Calculated values of the maximum shift of a host atom, outward shift of the neighbours, defect formation energy and maximum gap near the Fermi level are given below for 11 point defects in crystals that contain gallium. They were obtained with PBEsol, using VASP 6.6.1.

```
crystal,crystal structure,defect,max. shift of a host atom (Å),mean outward shift of neighbours (Å),defect formation energy (eV),max. gap near the Fermi level (eV)
Ga2InN3,P3m1,"Ga-on-In antisite (site 1 of 2), cell of 36 atoms",0.18,-0.158,-1.6,0.6
Al2Ga3InN6,P3m1,"In-on-N antisite (site 1 of 6), cell of 36 atoms",0.82,0.442,6.7,1.0
GaAlN2,P3m1,"N-on-Al antisite, cell of 36 atoms",0.20,0.082,9.0,1.1
AlGa2InP4,P-4m2,"Al-on-In antisite, cell of 32 atoms",0.13,-0.130,-0.8,1.4
AlGa2AsP2,Cm,"P-on-As antisite, cell of 36 atoms",0.07,-0.064,-0.2,1.4
AlGa5N6,Cm,"Al-on-Ga antisite (site 1 of 5), cell of 36 atoms",0.05,-0.047,-1.7,2.1
ScGaO3,P6_3/mmc,"Sc-on-Ga antisite, cell of 30 atoms",0.15,0.082,-4.8,2.4
Al2GaInO6,Cm,"Al vacancy (6-fold site), cell of 29 atoms",0.47,0.290,12.4,2.5
AlGa2N3,Imm2,"Al-on-Ga antisite, cell of 30 atoms",0.05,-0.048,-1.7,2.6
LiGaSiO4,C2/m,"Li vacancy, cell of 27 atoms",0.06,0.053,5.2,3.5
AlGaO3,R-3,"Ga vacancy, cell of 39 atoms",0.18,0.133,9.2,3.9
```

Crystals with a larger maximum shift of a host atom tend to have a higher defect formation energy as well. An exception is provided by the Ga-on-In antisite in Ga2InN3 and the Li vacancy in LiGaSiO4. The maximum shift of a host atom is larger for the Ga-on-In antisite in Ga2InN3, at 0.18 Å compared with 0.06 Å, yet the defect formation energy of the Ga-on-In antisite in Ga2InN3 is lower, at -1.6 eV compared with 5.2 eV. When the 4 crystals that contain indium are taken separately, their maximum shifts of a host atom average 0.40 Å. The other crystals average 0.11 Å. All defects are taken to be neutral. Their energies are given for atoms exchanged with the pure elements.